For 10 point defects in crystals that contain silicon I have put together the maximum gap near the Fermi level and maximum atomic spin moment below. None of these numbers are measured. They come from PBEsol+D3 calculations run in SIESTA 5.4.2. The crystal structures themselves had been relaxed beforehand with a different method, PBEsol.

```
crystal	crystal structure	defect	max. gap near the Fermi level (eV)	max. spin moment of an atom (μB)
SiCO4	P2_1	B-doped, cell of 24 atoms	6.16	0.244
Si3Ge3N8	Cc	O-doped, cell of 28 atoms	1.72	0.422
Si5GeN8	I-4	N vacancy (next to 3 Si), cell of 27 atoms	1.16	0.286
Ba2SiO4	Pnma	La-doped, cell of 28 atoms	4.29	0.544
SiGe5N8	Pm	C-doped, cell of 28 atoms	1.46	0.733
Si3N4	I-43d	Si vacancy, cell of 27 atoms	3.21	0.610
ZnSiO3	R32	Zn vacancy, cell of 39 atoms	3.35	0.227
Mg2SiGeN4	P2_1	B-doped, cell of 32 atoms	3.15	0.208
MgSiP2	I-42d	P vacancy, cell of 31 atoms	0.42	0.175
Si2SnO6	C2/c	Si vacancy, cell of 35 atoms	1.72	1.210
```

In this table the maximum gap near the Fermi level and the maximum atomic spin moment show no clear relation to each other. The Si vacancy in Si2SnO6 has the largest maximum atomic spin moment in the table, at 1.210 μB. The smallest maximum atomic spin moment belongs to the P vacancy in MgSiP2, at 0.175 μB.